**Computed lattice parameter a, band gap and density across crystals of space group P6_3/mmc that contain nitrogen**

Below are 7 crystals of space group P6_3/mmc that contain nitrogen with their lattice parameter a, band gap and density, as calculated using the unnamed code with LDA.

| crystal | a (Å) | band gap (eV) | density (g/cm³) |
|---|---|---|---|
| VMoN2 | 2.7799 | 0.00 | 8.1 |
| MnMoN2 | 2.7987 | 0.00 | 8.4 |
| MoN | 2.8179 | 0.00 | 9.5 |
| MgMoN2 | 2.8629 | 0.82 | 6.5 |
| Ti2InN | 3.0280 | 0.00 | 6.8 |
| Zr2SN2 | 3.5713 | 0.52 | 5.8 |
| ScN | 3.6599 | 0.25 | 3.8 |

Where density is higher, lattice parameter a is usually smaller. Compare MoN with VMoN2. The density of MoN is higher (9.5 g/cm³ against 8.1 g/cm³), yet its lattice parameter a (2.8179 Å) is larger than that of VMoN2 (2.7799 Å). At the top of the density range sits MoN with 9.5 g/cm³. At the bottom is ScN with 3.8 g/cm³.

For band gaps, LDA usually underestimates the measured values.